The following table contains calculated values of the lattice parameter a, Fermi velocity and net spin moment per atom for 12 crystals with the Heusler structure. The calculations were carried out in CP2K with LDA.

```
crystal  a (Å)  mean Fermi velocity (×10⁵ m/s)  net moment per atom (μB)
MnNi2Si   5.56                            4.04                     0.944
Mg2MnIn   6.74                            6.15                     0.976
MnCo2Si   5.51                            5.39                     1.250
MnCo2Ge   5.59                            5.21                     1.250
VFe2Si    5.51                            1.70                     0.190
VAlCo2    5.62                            2.28                     0.480
MnNi2P    5.55                            3.99                     0.968
MnFe2Si   5.48                            1.40                     0.750
TiCo2Sn   5.95                            2.58                     0.471
MnNi2Sn   5.90                            4.54                     1.002
MnNi2Sb   5.92                            4.59                     0.979
MnNi2Ge   5.65                            4.14                     0.959
```

Crystals with a higher Fermi velocity mostly have a larger net spin moment per atom as well. This does not hold for Mg2MnIn and MnCo2Ge. The Fermi velocity of Mg2MnIn is higher (6.15 ×10⁵ m/s against 5.21 ×10⁵ m/s), but its net spin moment per atom is smaller (0.976 μB against 1.250 μB). TiCo2Sn and MnFe2Si constitute a further counterexample. The higher Fermi velocity is obtained for TiCo2Sn, at 2.58 ×10⁵ m/s compared with 1.40 ×10⁵ m/s for MnFe2Si. Nevertheless, the net spin moment per atom of TiCo2Sn (0.471 μB) is smaller than the 0.750 μB calculated for MnFe2Si.